### Crystals of space group I4_1/amd that contain nitrogen: calculated band gap and lattice parameter a

We consider 14 crystals of space group I4_1/amd that contain nitrogen. Their band gap and lattice parameter a were calculated at the r2SCAN level with VASP and are listed in the table.

```
crystal  band gap (eV)  a (Å)
Ta2CN             0.00  4.430
MgHfN2            1.25  4.406
YInN2             1.63  4.853
LuInN2            1.55  4.756
TiNbN2            0.00  4.333
HfCdN2            1.02  4.520
ScInN2            1.88  4.604
YAlN2             1.58  4.707
YScN2             0.47  4.731
YGaN2             2.09  4.828
Ti2N              0.00  4.135
HfZnN2            1.48  4.342
Mo2N              0.00  4.257
CaHfN2            0.53  4.654
```

The values of the lattice parameter a span a range between Ti2N, at 4.135 Å, and YInN2, at 4.853 Å. In general, the lattice parameter a is larger where the band gap is larger, with some exceptions. HfZnN2 runs against this trend. Its band gap is larger than that of YScN2 (1.48 eV against 0.47 eV), yet its lattice parameter a is smaller (4.342 Å against 4.731 Å). The same kind of deviation appears for ScInN2 relative to LuInN2, since ScInN2 combines a larger band gap (1.88 eV, compared with 1.55 eV) with a smaller lattice parameter a (4.604 Å, compared with 4.756 Å). The lattice parameter a rises steadily through the series YAlN2 4.707 Å, YGaN2 4.828 Å, YInN2 4.853 Å, in which one element moves down its group.